## Crystals that contain tungsten: Poisson's ratios

For 8 crystals that contain tungsten, the table gives the Poisson's ratios. These are calculated values, obtained with PET-OMat-S+D3(BJ) in UPET. We include the mean atomic mass for reference. It comes from the chemical formula, not from the calculations.

```
crystal    structure  Poisson's ratio  mean atomic mass (u)
W2TeS3        Pmc2_1           0.2239                    99
WMo3Se2S6         Cm           0.2364                    68
WMoSi4            P2           0.2332                    65
TiWBi2O8          C2           0.3193                    65
WMo3S8         P-6m2           0.2405                    61
W2MoSeS5          Cm           0.2330                    78
W2TeSe3        P-6m2           0.2269                   122
ZrWMoO8         P3m1           0.3445                    45
```

The Poisson's ratio is highest for ZrWMoO8, at 0.3445, and lowest for W2TeS3, at 0.2239. The Poisson's ratio and the mean atomic mass tend to move in opposite directions: crystals with a higher Poisson's ratio usually have a lower mean atomic mass. WMo3Se2S6 and WMoSi4 go against the tendency. Although the Poisson's ratio of WMo3Se2S6 is higher (0.2364 versus 0.2332), its mean atomic mass is higher than that of WMoSi4 (68 u versus 65 u).